This table contains calculated values of maximum atomic spin moment and density of states near the Fermi level for 16 crystals that contain manganese. All calculations were done in FLEUR MaX-R8.1 using PBE.

| crystal | structure | max. spin moment of an atom (μB) | DOS within 0.2 eV of the Fermi level (states/eV per atom) |
|---|---|---|---|
| MnFe2 | Fmmm | 2.2 | 1.14 |
| Mn2FePt | P4/mmm | 3.6 | 0.90 |
| Mn3CoNi4 | Cmmm | 3.4 | 0.87 |
| MnFePd2 | Pmmm | 3.8 | 0.81 |
| MnFeNi6 | P4/mmm | 3.3 | 0.71 |
| MnCu3 | Cu3Au type | 3.7 | 0.67 |
| LaMn2Ge2 | I4/mmm | 2.2 | 0.67 |
| MnFeNi3Pt3 | P-4m2 | 3.7 | 0.64 |
| MnGaPtOs | F-43m | 3.4 | 0.63 |
| Li3Mn2Zn3 | P4mm | 3.7 | 0.63 |
| MnFe4Co3 | Cmmm | 2.7 | 0.60 |
| MnAl | P4/mmm | 2.4 | 0.54 |
| BaMnIrAs2 | I-4m2 | 2.7 | 0.52 |
| Mn2As | P4/nmm | 3.0 | 0.52 |
| Mn5Pd3Pt2 | P2/m | 4.0 | 0.41 |
| MnPtO4 | Cmmm | 2.6 | 0.31 |

The values show no clear connection between density of states near the Fermi level and maximum atomic spin moment.